### Calculated band gaps for crystals of space group Fmmm

Below are band gaps of 14 crystals of space group Fmmm. None of the values is measured. They were computed in GPAW with HSE06@PBE. Structure relaxation used a different method: r2SCAN. Mean atomic mass comes from the chemical formula, not from the calculations.

| crystal | mean atomic mass (u) | band gap (eV) |
|---|---|---|
| SiGeO4 | 27.5 | 6.07 |
| Cs2Pt3Se4 | 129.7 | 2.19 |
| Rb2Pt3S4 | 98.3 | 2.39 |
| HfSiO4 | 45.1 | 5.90 |
| Cs2AgAuBr2Cl4 | 87.2 | 1.37 |
| Ca2LiMg2B3N6 | 18.0 | 3.23 |
| Cs2Pb2Br3Cl3 | 102.6 | 2.26 |
| Mg2SeS | 39.9 | 3.04 |
| Cs2Pd3Se4 | 100.1 | 1.80 |
| LaTaN2O | 72.8 | 1.84 |
| SnSiO4 | 35.1 | 4.27 |
| HfSiGe2Sn4O16 | 45.1 | 3.23 |
| Rb2Pt3Se4 | 119.1 | 1.91 |
| Cs2Pd2PtSe4 | 110.0 | 1.82 |

- The band gap spans from 1.37 eV for Cs2AgAuBr2Cl4 to 6.07 eV for SiGeO4.
- The trend is negative. A larger band gap usually comes with a lower mean atomic mass.
- Compare Cs2Pt3Se4 with Cs2AgAuBr2Cl4. The band gap of Cs2Pt3Se4 is larger, at 2.19 eV against 1.37 eV. The mean atomic mass of Cs2Pt3Se4 is higher, at 129.7 u against 87.2 u. This breaks the trend.
- Split the table by whether the crystals contain silicon. The 4 that do average 4.87 eV in band gap. The rest average 2.19 eV.